# Maximum shift of a host atom and outward shift of the neighbours in zinc vacancies

The table holds the maximum shift of a host atom and outward shift of the neighbours of 11 zinc vacancies. All values are my own calculations with Stillinger-Weber, run in LAMMPS.

\begin{tabular}{lrrrr}
\hline
crystal & crystal structure & defect & max. shift of a host atom (Å) & mean outward shift of neighbours (Å) \\
\hline
Zn2SeS & P3m1 & Zn vacancy (next to 3 S and 1 Se), +3\% biaxial strain in the (0001) plane, cell of 35 atoms & 0.16 & 0.11 \\
ZnCd3Se2S2 & Cm & Zn vacancy, cell of 31 atoms & 0.31 & -0.04 \\
Zn2TeSe & P3m1 & Zn vacancy (next to 4 Se), cell of 31 atoms & 0.63 & -0.23 \\
ZnCdSeS & R3m & Zn vacancy, cell of 27 atoms & 0.05 & 0.04 \\
Zn3CdSe2S2 & P3m1 & Zn vacancy (site 1 of 3), cell of 31 atoms & 0.33 & -0.23 \\
ZnHgSeS & R3m & Zn vacancy, cell of 27 atoms & 0.22 & 0.14 \\
Zn2HgTe2Se & I-4m2 & Zn vacancy, cell of 29 atoms & 0.39 & -0.11 \\
ZnCdTe2 & R3m & Zn vacancy, cell of 27 atoms & 0.90 & -0.27 \\
Zn6SeS5 & P3m1 & Zn vacancy (site 2 of 6), cell of 35 atoms & 0.30 & -0.21 \\
Zn3SeS2 & R3m & Zn vacancy (site 5 of 6), cell of 35 atoms & 0.07 & 0.04 \\
Zn6TeSe3S2 & Pm & Zn vacancy (site 1 of 6), cell of 23 atoms & 0.15 & -0.03 \\
\hline
\end{tabular}

Of all entries, the Zn vacancy in ZnHgSeS comes out with the largest outward shift of the neighbours (0.14 Å), while the Zn vacancy in ZnCdTe2 has the smallest (-0.27 Å). As a rule, a larger maximum shift of a host atom goes with a smaller outward shift of the neighbours in this table. The Zn vacancy in ZnHgSeS does not fit this: its maximum shift of a host atom is larger than that of the Zn vacancy in ZnCdSeS (0.22 Å against 0.05 Å), yet its outward shift of the neighbours is larger (0.14 Å against 0.04 Å). The 8 crystals that contain sulfur have a mean outward shift of the neighbours of -0.02 Å, the others one of -0.20 Å.